Below you'll find net spin moment per atom, density and mean nearest-neighbour distance for 6 crystals of three elements. These are calculated values (rVV10, run in the unnamed code). The mean atomic mass doesn't come out of the calculations at all. It is fixed by the formula.

```
crystal            mean atomic mass (u)  net moment per atom (μB)  density (g/cm³)  mean nearest-neighbour distance (Å)
CrH2O2 (Cmc2_1)                   17.20                     0.800             3.07                               1.1966
MnZnCl4 (C2/m)                    43.69                     0.833             3.27                               2.5129
V3Se2S4 (P-3m1)                   48.78                     0.245             4.31                               2.4061
FeNiI4 (P2_1/m)                  103.69                     1.000             5.59                               2.7879
Mn2Pb2Te5 (P-3m1)                129.14                     0.906             7.15                               2.9750
In3Co2Au3 (P3m1)                 131.65                     0.368            10.18                               2.6476
```

At the top end for mean nearest-neighbour distance is Mn2Pb2Te5 with 2.9750 Å. At the bottom is CrH2O2 with 1.1966 Å. Crystals with a higher density mostly have a larger mean nearest-neighbour distance as well, though not in every case. A case that breaks the pattern is V3Se2S4. Its density is higher than that of MnZnCl4 (4.31 g/cm³ vs. 3.27 g/cm³), and still its mean nearest-neighbour distance is smaller, 2.4061 Å against 2.5129 Å for MnZnCl4.